### Crystals that contain vanadium: Fermi velocity, density and mean nearest-neighbour distance

For 6 crystals that contain vanadium I ran MS2 calculations in GPAW. The table shows the resulting Fermi velocity, density and mean nearest-neighbour distance. The mean atomic mass column comes straight from the chemical formula, not from the calculations.

```
crystal  structure  mean Fermi velocity (×10⁵ m/s)  density (g/cm³)  mean atomic mass (u)  mean nearest-neighbour distance (Å)
VIr         P4/mmm                            4.58            14.91                 121.6                               2.6537
VN       rock salt                            4.38             6.20                  32.5                               2.0560
TaVC2        P-6m2                            4.01            10.61                  64.0                               2.1310
TiVSi2        Cmmm                            3.67             4.69                  38.7                               2.5156
VS         WC type                            3.50             5.21                  41.5                               2.3839
TiV        WC type                            2.55             5.35                  49.4                               2.7681
```

As a rough trend, the entries with a higher density also have a higher Fermi velocity. It doesn't hold for every pair. For TiV I get a density of 5.35 g/cm³ and a Fermi velocity of 2.55 ×10⁵ m/s, for TiVSi2 a density of 4.69 g/cm³ and a Fermi velocity of 3.67 ×10⁵ m/s, so TiV has the higher density but its Fermi velocity is lower.